# Calculated values of density and formation energy for a set of crystals of space group P-42_1m that contain oxygen

We ran SevenNet-0 calculations in SevenNet for 8 crystals of space group P-42_1m that contain oxygen, and the table shows the resulting density and formation energy.

<table>
<tr><th>crystal</th><th>density (g/cm³)</th><th>formation energy (eV/atom)</th></tr>
<tr><td>ZrHfO4</td><td>7.09</td><td>-3.4516</td></tr>
<tr><td>Sr2MgSi2O7</td><td>3.56</td><td>-3.0308</td></tr>
<tr><td>HfSiO4</td><td>7.25</td><td>-2.9663</td></tr>
<tr><td>HfNbO4</td><td>7.37</td><td>-2.9631</td></tr>
<tr><td>HfSnO4</td><td>7.87</td><td>-2.6109</td></tr>
<tr><td>HfGeO4</td><td>7.76</td><td>-2.5481</td></tr>
<tr><td>Sr2MgSn2O7</td><td>4.41</td><td>-2.2023</td></tr>
<tr><td>SnSiO4</td><td>5.74</td><td>-2.0528</td></tr>
</table>

We see no clear connection between formation energy and density across these crystals.